Selenium-doped crystals that contain phosphorus compared by change in volume per atom, maximum gap near the Fermi level and distance to the site's neighbours

Below you'll find change in volume per atom, maximum gap near the Fermi level and distance to the site's neighbours for 9 selenium-doped crystals that contain phosphorus. These are calculated values (r2SCAN, run in VASP).

| crystal | crystal structure | defect | change in volume (%) | max. gap near the Fermi level (eV) | mean distance to neighbours (Å) |
|---|---|---|---|---|---|
| B6AsP5 | Cm | Se-doped, cell of 24 atoms | 1.6 | 1.1 | 2.10 |
| Ag3PS4 | Pmn2_1 | Se-doped, cell of 32 atoms | 0.1 | 1.5 | 2.21 |
| Al3AsP2 | P3m1 | Se-doped, cell of 24 atoms | -0.5 | 1.7 | 2.52 |
| Al2AsP | P3m1 | Se-doped, cell of 48 atoms | 0.2 | 1.3 | 2.54 |
| Al2Ga4As3P3 | Pm | Se-doped, cell of 24 atoms | 1.8 | 1.3 | 2.55 |
| Ga2AsP | P3m1 | Se-doped, cell of 32 atoms | 1.5 | 0.8 | 2.55 |
| Ga5As4P | Cm | Se-doped, cell of 50 atoms | 1.1 | 1.1 | 2.56 |
| Al2In2AsP3 | Pm | Se-doped, cell of 32 atoms | 0.4 | 1.4 | 2.63 |
| Ga3InAs2P2 | R3m | Se-doped, cell of 32 atoms | 2.1 | 0.4 | 2.64 |

Going up in change in volume per atom, the maximum gap near the Fermi level mostly goes down: a larger change in volume per atom tends to come with a smaller maximum gap near the Fermi level. It doesn't hold for Se-doped Al2Ga4As3P3 and Se-doped Ga2AsP. With 1.8 % against 1.5 %, Se-doped Al2Ga4As3P3 has the larger change in volume per atom of the two, yet its maximum gap near the Fermi level (1.3 eV) is larger than that of Se-doped Ga2AsP (0.8 eV). At the top end for change in volume per atom is Se-doped Ga3InAs2P2 with 2.1 %. At the bottom is Se-doped Al3AsP2 with -0.5 %. Averaged over the 4 crystals that contain gallium, the change in volume per atom is 1.6 %, compared with 0.4 % for the others.